Values: maximum gap near the Fermi level and maximum atomic spin moment of 9 point defects in crystals that contain oxygen, obtained from r2SCAN calculations run in Quantum ESPRESSO. All structures had been relaxed with PBEsol first.

| crystal | crystal structure | defect | max. gap near the Fermi level (eV) | max. spin moment of an atom (μB) |
|---|---|---|---|---|
| BaSrHf2O6 | Cmmm | 16.7% N | 1.497 | 0.649 |
| BaSrTi2O6 | R3m | 16.7% N | 0.342 | 0.655 |
| Sc2SO2 | P6_3/mmc | 25% Ti | 1.495 | 0.694 |
| Mg4TiSiO8 | P3m1 | 12.5% F | 4.547 | 0.653 |
| Mg2SiO4 | P-3m1 | 12.5% N | 2.537 | 0.543 |
| TiSiN2O | Cc | 25% Cl | 2.332 | 0.396 |
| SiO2 | P3_221 | 16.7% B | 5.972 | 0.226 |
| MgZn3O4 | Pmm2 | Mg vacancy, −1% biaxial strain in the (001) plane, cell of 31 atoms | 1.722 | 0.286 |
| MoO3 | P2_1/c | Rh-doped, cell of 32 atoms | 0.683 | 0.902 |

Broadly, maximum gap near the Fermi level and maximum atomic spin moment run opposite, so a larger maximum gap near the Fermi level usually means a smaller maximum atomic spin moment. Compare Mg4TiSiO8 with 12.5% F and the Mg vacancy in MgZn3O4: the maximum gap near the Fermi level is 4.547 eV against 1.722 eV, so larger for Mg4TiSiO8 with 12.5% F, but the maximum atomic spin moment of Mg4TiSiO8 with 12.5% F, 0.653 μB, is larger than the 0.286 μB of the Mg vacancy in MgZn3O4.